Calculated minimum direct gaps of crystals of space group I-42d

Here we compare 6 crystals of space group I-42d by their minimum direct gaps. The values are not measured but calculated, with mTASK in VASP. The calculations use structures that had previously been relaxed with HSE06. Unlike the other columns, the mean atomic mass was not calculated but taken from the formula.

```
crystal  minimum direct gap (eV)  mean atomic mass (u)
GeS2                         4.1                    46
AlAgSe2                      3.0                    73
MgGeP2                       2.7                    40
CdSiP2                       2.3                    51
AgInTe2                      1.0                   119
InCuTe2                      0.8                   108
```

The minimum direct gap ranges from 0.8 eV for InCuTe2 to 4.1 eV for GeS2. There is a tendency for minimum direct gap and mean atomic mass to run in opposite directions: a larger minimum direct gap generally comes with a lower mean atomic mass. Not every pair fits, however. For GeS2 and MgGeP2 the minimum direct gap is 4.1 eV and 2.7 eV, and the mean atomic mass is 46 u and 40 u, so the larger minimum direct gap here goes with the higher mean atomic mass.